## Crystals that contain thorium: calculated Fermi velocity and formation energy

This table summarises the Fermi velocity and formation energy of 18 crystals that contain thorium. Each value comes from a PBEsol calculation run in the unnamed plane-wave code.

| crystal | structure | mean Fermi velocity (×10⁵ m/s) | formation energy (eV/atom) |
|---|---|---|---|
| ThSb | rock salt | 6.032 | -0.904 |
| ThSi2 | I4/mmm | 5.774 | -0.367 |
| ThDy | CsCl type | 1.492 | 0.098 |
| ThSi | P6_3/mmc | 2.689 | -0.102 |
| ThPb | I4_1/amd | 3.866 | -0.275 |
| ThLa | CsCl type | 3.572 | 0.219 |
| ThCo2 | I4/mmm | 3.296 | 0.139 |
| ThAg2 | P6/mmm | 4.276 | -0.184 |
| ThPt | Cmcm | 5.140 | -1.155 |
| ThGa | CsCl type | 4.440 | -0.367 |
| ThSi | CsCl type | 3.752 | -0.427 |
| ThN | rock salt | 7.290 | -1.685 |
| ThCd2 | P6/mmm | 4.615 | -0.196 |
| ThCu2 | P6/mmm | 4.157 | -0.178 |
| ThNi2 | P6/mmm | 2.868 | -0.399 |
| ThGa | R-3m | 5.176 | -0.215 |
| ThAl2 | P6/mmm | 4.337 | -0.418 |
| ThSi2 | P6/mmm | 5.961 | -0.685 |

Sorting the table by Fermi velocity shows the formation energy generally decreasing, with some exceptions. ThAg2 and ThNi2 go against this tendency. ThAg2 has the higher Fermi velocity (4.276 ×10⁵ m/s against 2.868 ×10⁵ m/s), yet its formation energy is higher (-0.184 eV/atom against -0.399 eV/atom). In terms of Fermi velocity, the extremes are ThN (7.290 ×10⁵ m/s) and ThDy (1.492 ×10⁵ m/s). ThPt and ThGa (R-3m) have almost the same Fermi velocity (5.140 ×10⁵ m/s and 5.176 ×10⁵ m/s) but clearly different values of formation energy (-1.155 eV/atom and -0.215 eV/atom).